Computed surface energy and mean nearest-neighbour distance for films with (001) faces that contain germanium

The surface energy and mean nearest-neighbour distance of 12 films with (001) faces that contain germanium were calculated with PBEsol in GPAW 26.7.0, and the results are collected in the following table.

```
crystal,crystal structure,film,surface energy (J/m²),mean nearest-neighbour distance (Å)
Al2Ge2O7(001),C2/c,4.6 Å,1.45,1.7146
GeSnO4(001),P-42_1m,12.2 Å,2.36,1.9358
GeC(001),rock salt,19.5 Å,0.88,2.1442
FeGe(001),P2_13,6.9 Å,1.68,2.3634
PtGe2(001),Pnnm,7.3 Å,1.22,2.4544
TiSiGe(001),P2/c,6.3 Å,1.86,2.4619
Ti2Si3Ge(001),P2/c,6.4 Å,2.02,2.5423
Ti2SiGe3(001),P2/c,4.3 Å,1.67,2.5435
TiTa2Si3Ge3(001),C2,6.7 Å,2.36,2.5969
Ta2NbSi2Ge4(001),C222,13.4 Å,2.06,2.6122
ZrGe(001),rock salt,5.4 Å,1.14,2.7355
GeSb(001),rock salt,11.4 Å,0.39,2.7394
```

The largest mean nearest-neighbour distance in the table belongs to GeSb(001) (2.7394 Å), the smallest mean nearest-neighbour distance to Al2Ge2O7(001) (1.7146 Å). No clear relation between surface energy and mean nearest-neighbour distance is apparent in this table.